How crystals of space group C2 that contain arsenic compare in mean nearest-neighbour distance, density and formation energy

VASP 6.6.1 calculations at the PBEsol level supplied the mean nearest-neighbour distance, density and formation energy of the 19 crystals of space group C2 that contain arsenic collected here.

```
crystal         mean nearest-neighbour distance (Å)  density (g/cm³)  formation energy (eV/atom)
Ta2AsPO10                                      1.71             5.59                     -2.3708
AuAsP2O7                                       1.64             5.29                     -1.5316
MgHgAs2O7                                      1.79             5.72                     -1.3943
Pb3As2O8                                       1.88             7.57                     -1.3618
Al6SbAs2P3                                     2.42             3.23                     -0.4189
Al2Ga4As3P3                                    2.39             4.20                     -0.4016
AlGa2As2P                                      2.40             4.40                     -0.3826
Al2Ga2SbAsP2                                   2.41             4.11                     -0.3351
Al8Sb4As3P                                     2.49             3.89                     -0.2689
Ga3In2As5                                      2.49             5.46                     -0.2590
Ga2In4SbAs5                                    2.57             5.55                     -0.1854
AlIn4As3N2                                     2.22             5.90                     -0.1779
Mg2Ge2SbAs3                                    2.51             4.29                     -0.1716
Zn4Ge2SnPbAs8                                  2.47             5.75                     -0.0858
Cd2Sn2As3P                                     2.57             5.47                     -0.0845
Mg2Ge2Sb3As                                    2.57             4.48                     -0.0749
Mg2Hg2Ge3PbAs8                                 2.50             5.89                     -0.0554
GaIn2Sb2As                                     2.79             6.96                      0.0089
Al2Ga3InSb4As2                                 2.71             6.36                      0.0215
```

As a rule, though not without exceptions, the formation energy is higher where the mean nearest-neighbour distance is larger. Al6SbAs2P3 and AlIn4As3N2 do not fit the pattern. The mean nearest-neighbour distance of Al6SbAs2P3, 2.42 Å, is larger than that of AlIn4As3N2, 2.22 Å, but its formation energy is lower: -0.4189 eV/atom versus -0.1779 eV/atom.

Ga2In4SbAs5 and Zn4Ge2SnPbAs8 likewise do not follow the rule. The mean nearest-neighbour distance of Ga2In4SbAs5 is 2.57 Å and thus larger than that of Zn4Ge2SnPbAs8 at 2.47 Å, whereas the formation energy of Ga2In4SbAs5, -0.1854 eV/atom, is lower than that of Zn4Ge2SnPbAs8, -0.0858 eV/atom. The 4 crystals that contain oxygen have a mean formation energy of -1.6646 eV/atom, against -0.1914 eV/atom for the rest. Ta2AsPO10 has the lowest formation energy in the set, -2.3708 eV/atom, while that of Al2Ga3InSb4As2 is the highest, at 0.0215 eV/atom.